### Surface energy and mean nearest-neighbour distance for a set of films with (11-20) faces

The table lists the surface energy and mean nearest-neighbour distance of 9 films with (11-20) faces. All values were calculated with PBE in CP2K.

```
crystal         crystal structure   film  surface energy (J/m²)  mean nearest-neighbour distance (Å)
GaInAs2(11-20)                R3m  4.2 Å                    0.4                               2.4960
SiGe2Pb(11-20)               P3m1  4.2 Å                    0.6                               2.4736
RhGe(11-20)              wurtzite  7.4 Å                    0.7                               2.4003
ScAlN2(11-20)                 R3m  8.2 Å                    1.4                               1.9212
TiMoN2(11-20)               P-6m2  8.7 Å                    2.0                               2.0601
Li4PCl(11-20)                R-3m  4.2 Å                    0.4                               2.3295
ZnSnAsP(11-20)                R3m  8.3 Å                    0.5                               2.4813
TiNbC(11-20)                 P3m1  7.7 Å                    2.7                               2.0835
NbN(11-20)                WC type  8.8 Å                    2.9                               2.1687
```

The 3 crystals that contain nitrogen averaged 2.1 J/m² in surface energy, while all other crystals averaged 0.9 J/m². In most pairs of crystals, the one with the higher surface energy had the smaller mean nearest-neighbour distance. Not every pair followed it. NbN(11-20) had a higher surface energy than ScAlN2(11-20) (2.9 J/m² against 1.4 J/m²), but a mean nearest-neighbour distance of 2.1687 Å, which was larger than the 1.9212 Å of ScAlN2(11-20).